Calculated elastic constant C44, mean nearest-neighbour distance and formation energy across crystals that contain tin

For 13 crystals that contain tin, we calculate the elastic constant C44, mean nearest-neighbour distance and formation energy with SevenNet-0+D3(BJ), running the calculations in SevenNet, and collect the results in the table below.

| crystal | structure | C44 (GPa) | mean nearest-neighbour distance (Å) | formation energy (eV/atom) |
|---|---|---|---|---|
| Si6SnC7 | R3m | 95 | 1.90 | -0.09 |
| Mg4SiSnO8 | F-43m | 90 | 1.88 | -2.61 |
| HfSi2SnO8 | I-4m2 | 88 | 1.72 | -2.75 |
| Mg2GeSnO6 | R3 | 66 | 1.97 | -2.24 |
| Zn4SiSnO8 | F-43m | 59 | 1.89 | -1.74 |
| MgCdGeSnO6 | R3 | 45 | 1.99 | -1.88 |
| Hf2SiSnO8 | I-4m2 | 43 | 1.85 | -2.86 |
| ZnSnO2 | I4mm | 10 | 2.10 | -1.29 |
| RbKSn2O3 | R-3m | 9 | 2.33 | -1.54 |
| HfSn3SeS7 | P3m1 | 9 | 2.58 | -0.81 |
| Sn3Se5S | P3m1 | 7 | 2.71 | -0.43 |
| HfPtSnSe6 | P3m1 | 7 | 2.64 | -0.72 |
| GeSn2Se6 | P-31m | 3 | 2.61 | -0.36 |

Where the mean nearest-neighbour distance is larger, the elastic constant C44 tends to be lower. The trend does not hold for Si6SnC7 and Hf2SiSnO8. The mean nearest-neighbour distance of Si6SnC7 (1.90 Å) exceeds that of Hf2SiSnO8 (1.85 Å), while the elastic constant C44 of Si6SnC7 (95 GPa) is higher than the 43 GPa of Hf2SiSnO8. Similar mean nearest-neighbour distances do not guarantee similar elastic constants C44. Mg4SiSnO8 has 1.88 Å and 90 GPa, while Hf2SiSnO8 has 1.85 Å and 43 GPa. On average, the elastic constant C44 comes to 75 GPa for the 5 crystals that contain silicon and to 20 GPa for the rest.